## Computed maximum shift of a host atom and outward shift of the neighbours for silicon vacancies

The table below lists the maximum shift of a host atom and outward shift of the neighbours of 12 silicon vacancies, all calculated with GFN1-xTB in tblite 0.8.0.

| crystal | crystal structure | defect | max. shift of a host atom (Å) | mean outward shift of neighbours (Å) |
|---|---|---|---|---|
| Si4Ge3Sn | P3m1 | Si vacancy (next to 1 Si and 3 Sn), cell of 31 atoms | 0.68 | -0.66 |
| Si2GeSn | Pmm2 | Si vacancy (next to 2 Ge and 2 Si), +1.5% biaxial strain in the (001) plane, cell of 31 atoms | 0.48 | -0.40 |
| Si5Ge4Sn | Imm2 | Si vacancy (site 4 of 5), cell of 49 atoms | 2.31 | -0.60 |
| Si7Sn | Pm | Si vacancy (site 5 of 14), cell of 31 atoms | 2.14 | -0.45 |
| Si3Ge2 | Imm2 | Si vacancy (site 1 of 6), cell of 29 atoms | 0.49 | -0.42 |
| Si3Sn | R3m | Si vacancy (next to 3 Si and 1 Sn), cell of 27 atoms | 1.93 | -0.46 |
| SiGe5Sn2 | R3m | Si vacancy, cell of 31 atoms | 0.65 | -0.62 |
| SiGe7 | Amm2 | Si vacancy, cell of 31 atoms | 0.11 | -0.10 |
| Si9Ge5 | Cm | Si vacancy (site 6 of 9), cell of 27 atoms | 0.21 | -0.07 |
| Si2Ge | I-4m2 | Si vacancy (next to 4 Ge), cell of 29 atoms | 0.14 | -0.14 |
| Si4GeSn3 | P3m1 | Si vacancy (site 3 of 4), cell of 31 atoms | 1.61 | -0.48 |
| Si3Ge5Sn2 | Imm2 | Si vacancy (site 1 of 2), cell of 29 atoms | 0.39 | -0.27 |

The outward shift of the neighbours ranges from -0.66 Å for the Si vacancy in Si4Ge3Sn to -0.07 Å for the Si vacancy in Si9Ge5. As a rule, though not always, a crystal with a larger maximum shift of a host atom has a smaller outward shift of the neighbours.

The trend does not hold for the Si vacancy in Si7Sn and the Si vacancy in SiGe5Sn2. With 2.14 Å, the Si vacancy in Si7Sn has the larger maximum shift of a host atom (against 0.65 Å for the Si vacancy in SiGe5Sn2), but its outward shift of the neighbours is larger: -0.45 Å against -0.62 Å. One more exception involves the Si vacancy in Si5Ge4Sn and the Si vacancy in Si4Ge3Sn. If we compare the two, the maximum shift of a host atom of the Si vacancy in Si5Ge4Sn is larger, 2.31 Å against 0.68 Å. Its outward shift of the neighbours, however, is larger: -0.60 Å for the Si vacancy in Si5Ge4Sn and -0.66 Å for the Si vacancy in Si4Ge3Sn. If we separate the 8 crystals that contain tin from the others, their mean outward shift of the neighbours is -0.49 Å against -0.18 Å.